## Crystals of space group R32 compared by band gaps

Below are 6 crystals of space group R32. The band gaps shown for them are r2SCAN+D3(BJ) results from VASP. One point on the geometry. The structures come from an earlier relaxation with PBE. The mean atomic mass is the exception among the columns. It follows from the formula alone.

| crystal | band gap (eV) | mean atomic mass (u) |
|---|---|---|
| BaLaSn2O6 | 0.00 | 60.97 |
| LaSn2PbO6 | 0.00 | 67.95 |
| CaLaSn2O6 | 0.00 | 51.24 |
| CdSnO3 | 0.86 | 55.82 |
| CdSiO3 | 2.12 | 37.70 |
| Ca2SiCO6 | 4.33 | 21.62 |

Look at the 3 crystals that contain lanthanum. On average their band gap is 0.00 eV. For the rest it is 2.44 eV. Put the band gap next to the mean atomic mass. Where the band gap is larger, the mean atomic mass is mostly lower. Compare CdSnO3 with CaLaSn2O6. The band gap is 0.86 eV for CdSnO3 and 0.00 eV for CaLaSn2O6. The mean atomic mass is 55.82 u for CdSnO3 and 51.24 u for CaLaSn2O6. So here the trend breaks, since the mean atomic mass of CdSnO3 is higher.